Here are 6 films with (010) faces, each with its work function and density of states near the Fermi level. The numbers come from calculations with revPBE, run in VASP. The geometries used here were relaxed in advance with PBEsol.

| crystal | crystal structure | film | work function (eV) | DOS within 0.2 eV of the Fermi level (states/eV per atom) |
|---|---|---|---|---|
| Ti2SiGe(010) | P-6m2 | 5.2 Å | 3.68 | 0.9 |
| YNi(010) | Pnma | 8.1 Å | 3.25 | 0.7 |
| Nb2AsP(010) | Imm2 | 6.8 Å | 4.47 | 0.6 |
| Pt2Se3S(010) | Cm | 7.4 Å | 5.13 | 0.6 |
| HfTiW2O8(010) | Cmmm | 10.3 Å | 4.50 | 0.5 |
| WP2(010) | Cmc2_1 | 22.3 Å | 4.80 | 0.3 |

There is a clear tendency here. The density of states near the Fermi level is usually lower when the work function is larger. The tendency does not hold for Pt2Se3S(010) and HfTiW2O8(010). Of the two, Pt2Se3S(010) has the larger work function, at 5.13 eV compared with 4.50 eV. But its density of states near the Fermi level of 0.6 states/eV per atom is higher than the 0.5 states/eV per atom of HfTiW2O8(010).